The formation energy and volume per atom of 13 crystals that contain fluorine were calculated with PBE+U. The program was VASP 6.6.1. The results are in the table. The mean atomic mass does not come from the calculations. It is found from the formula alone.

| crystal | structure | formation energy (eV/atom) | mean atomic mass (u) | volume per atom (Å³) |
|---|---|---|---|---|
| Li6Mn2GeF18 | P321 | −2.937 | 21 | 10.94 |
| CaCr2F10 | C2 | −3.036 | 26 | 15.59 |
| K2LiCo3F12 | C2/m | −2.562 | 27 | 14.81 |
| K2VCoF8 | Cmme | −2.916 | 28 | 15.32 |
| MnCoCuF6 | P-31c | −2.360 | 32 | 12.33 |
| NaCrPdF6 | P4_2nm | −2.509 | 33 | 13.55 |
| SrCoF5 | C2/c | −3.116 | 35 | 16.28 |
| RbMnNiF6 | Imma | −2.740 | 35 | 15.73 |
| K3MnAg2F9 | P4/mmm | −2.447 | 37 | 16.50 |
| LiMnHgF6 | C2/c | −2.536 | 42 | 13.69 |
| Rb2NaGdF6 | I4/m | −3.562 | 47 | 18.68 |
| Rb4MnCd3F12 | R-3m | −2.760 | 48 | 18.66 |
| Cs2RbNiF6 | R-3m | −2.655 | 52 | 20.00 |

Sort the crystals by volume per atom. The mean atomic mass then mostly grows as well. So a larger volume per atom tends to mean a higher mean atomic mass. The trend fails for CaCr2F10 and NaCrPdF6. Their volume per atom values are 15.59 Å³ and 13.55 Å³. Their mean atomic mass values are 26 u and 33 u. The mean atomic mass of CaCr2F10 is lower, although its volume per atom is larger.